**Crystals of three elements and their calculated mean nearest-neighbour distance and density**

For 12 crystals of three elements, the mean nearest-neighbour distance and density were calculated with PBEsol, using VASP 6.6.1, and the results are collected in the table. Unlike the other columns, the mean atomic mass needs no calculation. It is fixed by the chemical formula.

\begin{tabular}{lrrr}
\hline
crystal & mean nearest-neighbour distance (Å) & density (g/cm³) & mean atomic mass (u) \\
\hline
Zn2CdO3 (C2) & 2.007 & 6.13 & 48.53 \\
ZrTaO4 (I4\_1md) & 2.028 & 7.60 & 56.03 \\
KCuF3 (cubic perovskite) & 2.166 & 4.14 & 31.93 \\
ZrTiSe4 (Cmmm) & 2.545 & 5.27 & 75.83 \\
Ni3PtGe4 (Cmmm) & 2.571 & 10.29 & 82.71 \\
Ge2Pb9C (P3m1) & 2.693 & 8.27 & 168.51 \\
In3AgAu2 (R3m) & 2.755 & 10.49 & 141.04 \\
ZrHfIn2 (P2\_1/m) & 2.841 & 9.33 & 124.84 \\
SrCd2Sb2 (P-3m1) & 2.962 & 6.21 & 111.19 \\
KNaBr2 (P4/mmm) & 3.144 & 2.96 & 55.47 \\
La3PbTe4 (Pm-3m) & 3.212 & 7.10 & 141.79 \\
Rb3NaBr4 (Pm-3m) & 3.345 & 3.32 & 74.88 \\
\hline
\end{tabular}

The density and the mean atomic mass move mostly in the same direction: a higher density usually goes with a higher mean atomic mass. Compare Ni3PtGe4 with La3PbTe4: although Ni3PtGe4 has the higher density, 10.29 g/cm³ as opposed to 7.10 g/cm³, its mean atomic mass (82.71 u) is lower than that of La3PbTe4 (141.79 u).

Why is La3PbTe4 less dense than Ni3PtGe4 when its atoms are heavier? They take up more room, at 33.147 Å³ per atom against 13.354 Å³. Another case of this kind involves Zn2CdO3 and Rb3NaBr4. Although Zn2CdO3 has the higher density of the two, 6.13 g/cm³ compared with 3.32 g/cm³, its mean atomic mass of 48.53 u is lower than the value of 74.88 u found for Rb3NaBr4. The lower density of Rb3NaBr4 comes from the space its atoms occupy. Its volume per atom is 37.428 Å³, while that of Zn2CdO3 is 13.152 Å³, and this more than makes up for the heavier atoms of Rb3NaBr4. Close agreement in density between Ni3PtGe4 and In3AgAu2, at 10.29 g/cm³ and 10.49 g/cm³, is not matched in mean atomic mass, which comes to 82.71 u and 141.04 u respectively. Of all crystals in the table, In3AgAu2 has the highest density, at 10.49 g/cm³, and KNaBr2 the lowest, at 2.96 g/cm³.